Crystals of space group Cmmm and their calculated maximum atomic spin moment, density of states near the Fermi level and degree of spin polarisation near the Fermi level

The maximum atomic spin moment, density of states near the Fermi level and degree of spin polarisation near the Fermi level given here for 7 crystals of space group Cmmm were obtained by calculation, with r2SCAN+rVV10 as the method and VASP as the code. The structures used here were relaxed beforehand with PBEsol, a separate method from the one used for the properties.

| crystal | max. spin moment of an atom (μB) | DOS within 0.2 eV of the Fermi level (states/eV per atom) | degree of spin polarisation (%) |
|---|---|---|---|
| GdCoNi4 | 6.7 | 0.700 | 53 |
| Mn3Zn2Au | 3.8 | 0.434 | 25 |
| Fe2CoRh | 3.2 | 0.646 | 63 |
| CrPt5 | 3.1 | 1.219 | 38 |
| CrNi5 | 2.3 | 1.023 | 2 |
| HfTi2CrN4 | 2.3 | 0.425 | 4 |
| TiTaO4 | 0.5 | 0.443 | 73 |

The values for maximum atomic spin moment and density of states near the Fermi level appear unrelated in this table.